### Substitution energy, change in volume per atom and maximum atomic spin moment of point defects in crystals that contain iron: calculated values

This exercise uses calculated data for 10 point defects in crystals that contain iron. The table gives substitution energy, change in volume per atom and maximum atomic spin moment, obtained with PBEsol in the unnamed plane-wave code.

| crystal | crystal structure | defect | substitution energy (eV) | change in volume (%) | max. spin moment of an atom (μB) |
|---|---|---|---|---|---|
| BiFeO3 | R3c | Au-doped, cell of 40 atoms | 4.0 | 2.134 | 3.545 |
| FeCo2Si | Heusler | Sn-doped, cell of 32 atoms | 1.9 | 2.498 | 2.754 |
| TiFeO3 | R-3 | Ru-doped, cell of 40 atoms | 1.4 | 0.331 | 3.309 |
| Fe6Ge2B | P-62m | Sb-doped, cell of 27 atoms | 1.4 | 2.509 | 2.290 |
| FePt3 | P4/mmm | Ag-doped, cell of 32 atoms | 0.8 | 0.333 | 3.304 |
| FeSi | CsCl type | Co-doped, cell of 32 atoms | 0.4 | 0.203 | 0.430 |
| LiLa2FeO6 | R-3 | Hf-doped, cell of 40 atoms | 0.3 | 0.258 | 2.084 |
| Fe3Ni13 | P-6m2 | Pd-doped, cell of 48 atoms | 0.2 | 0.940 | 2.845 |
| Fe3NiPdPt | Amm2 | Co-doped, cell of 36 atoms | 0.1 | -0.138 | 2.875 |
| FeAs2 | Pnnm | Co-doped, cell of 24 atoms | 0.0 | 0.270 | 0.436 |

Look at the column for the change in volume per atom. Its largest entry, 2.509 %, is that of Sb-doped Fe6Ge2B. Its smallest entry, -0.138 %, is that of Co-doped Fe3NiPdPt. A tendency appears when we sort by the substitution energy. As the substitution energy becomes higher, the change in volume per atom mostly becomes larger. Au-doped BiFeO3 and Sb-doped Fe6Ge2B run against this tendency. Although Au-doped BiFeO3 has the higher substitution energy (4.0 eV, compared with 1.4 eV for Sb-doped Fe6Ge2B), its change in volume per atom of 2.134 % is smaller than the 2.509 % of Sb-doped Fe6Ge2B. The defects are neutral. Their energies are for atoms exchanged with the pure elements.